This table gives calculated values of the formation energy and volume per atom for 14 crystals of space group Pmmn, obtained with SevenNet-0 in SevenNet. The mean atomic mass is obtained from the formula alone and is not an outcome of the calculations.

```
crystal,mean atomic mass (u),formation energy (eV/atom),volume per atom (Å³)
TiSi2SnO8,29.2,-2.40,9.814
Ti2CN,30.4,-1.40,9.879
MgZnO2,30.4,-2.04,9.915
ZrTiN2,41.8,-1.72,11.026
ZrHfO4,55.6,-3.43,11.505
AlNi,42.8,-0.64,12.124
TaNi3,89.3,-0.38,12.338
Ca2Mg2OF6,23.5,-3.47,12.958
Cu3Sn,77.3,0.00,14.467
Nb2O5,38.0,-2.57,14.712
ZnSnO2,54.0,-1.09,14.797
BaSrO4,48.2,-1.91,15.916
NiAg2Sn,98.3,0.03,17.160
InAu3,176.4,-0.13,19.019
```

Crystals with a higher mean atomic mass tend to have a higher formation energy. ZrHfO4 and Ti2CN run against this tendency. Although the mean atomic mass of ZrHfO4 is higher, 55.6 u as against 30.4 u, its formation energy (-3.43 eV/atom) is lower than that of Ti2CN (-1.40 eV/atom).